Films that contain carbon: work function and density of states near the Fermi level

This table holds calculated work function and density of states near the Fermi level for 13 films that contain carbon. The calculations used PBEsol as implemented in VASP 6.6.1.

```
crystal            crystal structure                     film  work function (eV)  DOS within 0.2 eV of the Fermi level (states/eV per atom)
ZrHfC2(11-20)                   R-3m                    9.8 Å                3.44                                                      0.343
Ge7C(11-20)                     P3m1                    5.7 Å                4.60                                                      0.210
Nb2CrCN2(001)                   Immm                   13.8 Å                3.49                                                      0.479
Ta2GaC(10-10)               P6_3/mmc                    8.0 Å                4.35                                                      0.585
Mo2C(001)                       Pbcn                   10.4 Å                3.73                                                      0.719
Hf2Ta3C5(001)                      –  11 Å, Hf at the surface                3.21                                                      0.315
ZrTa2C3(10-10)                 P-3m1                    5.5 Å                4.58                                                      0.544
TiC(001)                   rock salt                   10.7 Å                4.68                                                      0.163
TaNbC2(010)                     R-3m                    9.4 Å                4.00                                                      0.388
HfTaC2(001)                        –   9 Å, Hf at the surface                3.44                                                      0.255
Ta6Nb3C2N7(10-10)                  –   14 Å, C at the surface                4.66                                                      0.324
Mo5P2C3(11-20)                     –    7 Å, P at the surface                4.56                                                      0.560
ZrTiC2(11-20)                   R-3m                    9.6 Å                3.51                                                      0.368
```

Of all entries, TiC(001) shows the largest work function (4.68 eV) and Hf2Ta3C5(001) the smallest work function (3.21 eV). The work function and the density of states near the Fermi level show no consistent connection here. Mean work function: 3.36 eV for the 3 crystals that contain hafnium, 4.22 eV for the rest.